In the table I have put together the shear modulus, bulk modulus and volume per atom of 7 crystals of space group R3m that contain arsenic. I calculated every value myself in UPET at the PET-OMAD-S+D3(BJ) level.

| crystal | shear modulus (GPa) | bulk modulus (GPa) | volume per atom (Å³) |
|---|---|---|---|
| AlB3SbAs3 | 65.1 | 104 | 16.547 |
| AsP | 58.0 | 78 | 17.338 |
| InAs3Se3S3 | 26.7 | 51 | 20.460 |
| Ga5As4P | 39.0 | 73 | 21.487 |
| ScAsTe2Se | 35.1 | 60 | 24.202 |
| Al3InSb3As | 26.4 | 57 | 27.787 |
| AlIn3Sb3As | 21.8 | 52 | 30.363 |

At the top of the range for shear modulus is AlB3SbAs3 with 65.1 GPa, and at the bottom is AlIn3Sb3As with 21.8 GPa. Crystals with a larger volume per atom mostly have a lower shear modulus, though this is a tendency and not a strict rule. An example that breaks the pattern is Ga5As4P compared with InAs3Se3S3. Its volume per atom (21.487 Å³) is larger than that of InAs3Se3S3 (20.460 Å³), and still its shear modulus (39.0 GPa) is higher than the 26.7 GPa of InAs3Se3S3. I split the table into the 3 crystals that contain indium and the rest. The first group has a mean shear modulus of 25.0 GPa, the second one of 49.3 GPa. Whether all of these crystals can be made is not something calculations of this kind can show, and some are known only on paper.